Crystals that contain selenium: effective electron mass and effective hole mass

For 10 crystals that contain selenium, effective electron mass and effective hole mass were calculated with PBE, using GPAW. The results are collected below.

| crystal | structure | electron mass (mₑ) | hole mass (mₑ) |
|---|---|---|---|
| K3GaSe3 | P2_1/c | 0.3 | 1.95 |
| Ti2Pt2SeS7 | Cm | 0.4 | 1.43 |
| Li3LaSeC | P3m1 | 0.7 | 1.12 |
| Si2Se3S | C2 | 0.6 | 1.05 |
| Ga4Tl4TeSe6S | Amm2 | 0.4 | 0.70 |
| Sc2GeSe2S2 | Imm2 | 0.5 | 0.55 |
| Zn6Hg2SeS7 | P3m1 | 0.1 | 0.49 |
| ScInSe3 | Cm | 0.2 | 0.44 |
| ZnSe | wurtzite | 0.1 | 0.26 |
| ZnCdTeSe | Pm | 0.1 | 0.18 |

A larger effective electron mass tends to come with a larger effective hole mass. Compare Si2Se3S and K3GaSe3. With 0.6 mₑ, the effective electron mass of Si2Se3S is larger than the 0.3 mₑ of K3GaSe3, yet its effective hole mass, 1.05 mₑ, is smaller than 1.95 mₑ.